**Density and volume per atom across crystals of two elements**

This table covers 17 crystals of two elements. Its columns give the density and volume per atom, computed with r2SCAN using the unnamed plane-wave code.

```json
[
  {"crystal": "AcLa3", "structure": "Cu3Au type", "density (g/cm³)": 6.83, "volume per atom (Å³)": 39.13},
  {"crystal": "IrPb", "structure": "NiAs type", "density (g/cm³)": 15.78, "volume per atom (Å³)": 21.01},
  {"crystal": "AgMo", "structure": "Cmmm", "density (g/cm³)": 10.48, "volume per atom (Å³)": 16.15},
  {"crystal": "Li3Sb", "structure": "I4/mmm", "density (g/cm³)": 3.38, "volume per atom (Å³)": 17.52},
  {"crystal": "Al3Ni5", "structure": "Cmmm", "density (g/cm³)": 6.84, "volume per atom (Å³)": 11.36},
  {"crystal": "MgAg3", "structure": "Cu3Au type", "density (g/cm³)": 8.27, "volume per atom (Å³)": 17.46},
  {"crystal": "Pd4Mo", "structure": "R-3m", "density (g/cm³)": 11.57, "volume per atom (Å³)": 14.97},
  {"crystal": "Ti5Ta", "structure": "P-62m", "density (g/cm³)": 6.65, "volume per atom (Å³)": 17.48},
  {"crystal": "Ag2Te", "structure": "antifluorite", "density (g/cm³)": 7.60, "volume per atom (Å³)": 25.01},
  {"crystal": "Ag3Au2", "structure": "R-3m", "density (g/cm³)": 13.73, "volume per atom (Å³)": 17.36},
  {"crystal": "CaHg", "structure": "CsCl type", "density (g/cm³)": 7.53, "volume per atom (Å³)": 26.53},
  {"crystal": "Al6Cu", "structure": "R-3", "density (g/cm³)": 3.50, "volume per atom (Å³)": 15.27},
  {"crystal": "NiSi", "structure": "P6_3/mmc", "density (g/cm³)": 4.78, "volume per atom (Å³)": 15.07},
  {"crystal": "Zr3Si", "structure": "P4_2/n", "density (g/cm³)": 6.06, "volume per atom (Å³)": 20.68},
  {"crystal": "ScCu", "structure": "CsCl type", "density (g/cm³)": 5.32, "volume per atom (Å³)": 16.93},
  {"crystal": "InW", "structure": "CsCl type", "density (g/cm³)": 13.90, "volume per atom (Å³)": 17.83},
  {"crystal": "Li5Cd2", "structure": "R-3m", "density (g/cm³)": 3.36, "volume per atom (Å³)": 18.31}
]
```

Does the volume per atom follow the density? In this table, not in any clear way. Here is the rule we use. Take the mean atomic mass in u. Divide it by the volume per atom in Å³. Multiply by 1.6605, and the result is the density in g/cm³. AcLa3 and Al3Ni5 almost match in density: 6.83 g/cm³ against 6.84 g/cm³. In volume per atom they differ clearly: 39.13 Å³ against 11.36 Å³.